### Degree of spin polarisation near the Fermi level and volume per atom across crystals of three elements

The table below lists the degree of spin polarisation near the Fermi level and volume per atom of 14 crystals of three elements, all calculated with PBE in GPAW.

| crystal | degree of spin polarisation (%) | volume per atom (Å³) |
|---|---|---|
| CoRuH3 (Cmcm) | 62 | 7.0 |
| ZrVH3 (Cmcm) | 24 | 8.8 |
| Hf2CrN3 (P-3m1) | 10 | 10.8 |
| AlCo2Ni (P-6m2) | 63 | 11.7 |
| Co2NiPt (I4/mmm) | 71 | 12.3 |
| Ti2CoCu (P4mm) | 30 | 13.9 |
| Fe5Pd3Pt2 (R-3m) | 78 | 14.3 |
| TaMnP2 (P-3m1) | 16 | 14.5 |
| CoNiSn2 (P4/mmm) | 41 | 15.9 |
| V3Ge4Pb (Amm2) | 16 | 17.7 |
| Lu2Al3Fe (R-3m) | 23 | 18.3 |
| TiTl3F6 (Fm-3m) | 78 | 20.2 |
| CsNi2Se2 (I4/mmm) | 19 | 23.4 |
| Mn2PBr (R3m) | 65 | 25.6 |

Comparing the degree of spin polarisation near the Fermi level with the volume per atom across the table, there is no clear pattern.